**Crystals of space group P4/mmm, calculated density and volume per atom**

This table holds calculated density and volume per atom for 12 crystals of space group P4/mmm. The method is PBE, and the program is VASP. Mean atomic masses are fixed by the formulas and need no calculation.

```
crystal,density (g/cm³),volume per atom (Å³),mean atomic mass (u)
CsSrBrCl2,3.12,39.585,74
ZrTiGe2O6,4.86,12.990,38
GaAlAs2,5.35,19.141,62
PrAlSO2,5.54,13.902,46
BaSnTeO2,5.98,23.086,83
Al5AgWMo,6.96,15.575,65
La2LuAlO6,7.28,13.133,58
HgPb3Te2S2,7.75,30.555,143
GaFeNi2N,7.83,10.904,51
Ni6SiGe,8.45,11.119,57
Fe5Pt,10.48,12.520,79
CoTc,10.56,12.331,78
```

The volume per atom is largest for CsSrBrCl2, at 39.585 Å³, and smallest for GaFeNi2N, at 10.904 Å³. The density is mostly lower where the volume per atom is larger. HgPb3Te2S2 and ZrTiGe2O6 break the pattern. The volume per atom of HgPb3Te2S2 is larger (30.555 Å³ against 12.990 Å³), but its density is higher (7.75 g/cm³ against 4.86 g/cm³). Although HgPb3Te2S2 has the larger volume per atom, it is denser than ZrTiGe2O6. Its atoms are heavier on average, at 143 u compared with 38 u, and since density is mean atomic mass over volume per atom, this decides it.